### Table of density of states near the Fermi level and defect formation energy for point defects in crystals that contain titanium

Here we collect 14 point defects in crystals that contain titanium. For each, the density of states near the Fermi level and defect formation energy were calculated with PBEsol, using VASP.

| crystal | crystal structure | defect | DOS within 0.4 eV of the Fermi level (states/eV per atom) | defect formation energy (eV) |
|---|---|---|---|---|
| RbTiPBr2 | P-6m2 | Br-on-P antisite, cell of 35 atoms | 0.3 | -1.7 |
| ZrTiN2 | P4/mmm | Zr-on-Ti antisite, +1.5% biaxial strain in the (001) plane, cell of 32 atoms | 0.4 | -0.4 |
| Zr2HfTiN4 | R3m | Zr-on-Ti antisite, cell of 32 atoms | 0.3 | 0.0 |
| Ti2Ag2SiGe | Pmn2_1 | Si-on-Ag antisite (next to 2 Ag, 3 Ge, 1 Si and 6 Ti), cell of 24 atoms | 0.6 | 0.0 |
| TiMo | CsCl type | Ti-on-Mo antisite, cell of 32 atoms | 1.4 | 0.1 |
| TiAl3 | Cmmm | Al vacancy (next to 10 Al and 2 Ti), cell of 35 atoms | 0.6 | 0.4 |
| TiNbSi4 | Amm2 | Nb-on-Ti antisite, cell of 30 atoms | 0.4 | 0.6 |
| TiNbCo4 | F-43m | Nb-on-Co antisite, cell of 24 atoms | 1.3 | 0.9 |
| Ti2SiGe | Pmmm | Ge vacancy, cell of 31 atoms | 0.7 | 2.3 |
| TiAlRu2 | P4/mmm | Ru vacancy, cell of 31 atoms | 0.6 | 2.4 |
| TiAlCo2 | P4/mmm | Al vacancy, cell of 31 atoms | 0.6 | 2.8 |
| TiRu3O8 | R-3 | O vacancy (next to 2 Ru and 1 Ti), cell of 23 atoms | 0.7 | 3.5 |
| Hf2TiCN2 | P3m1 | Hf vacancy (next to 6 N), cell of 23 atoms | 0.2 | 3.7 |
| ZrTi3C3N | R3m | Zr vacancy, cell of 31 atoms | 0.2 | 6.7 |

Among these crystals, the Zr vacancy in ZrTi3C3N has the highest defect formation energy, at 6.7 eV, and the Br-on-P antisite in RbTiPBr2 the lowest defect formation energy, at -1.7 eV. If we compare the defect formation energy with the density of states near the Fermi level, no consistent pattern appears for these crystals.

The defects are neutral, and their energies refer to atoms exchanged with the pure elements.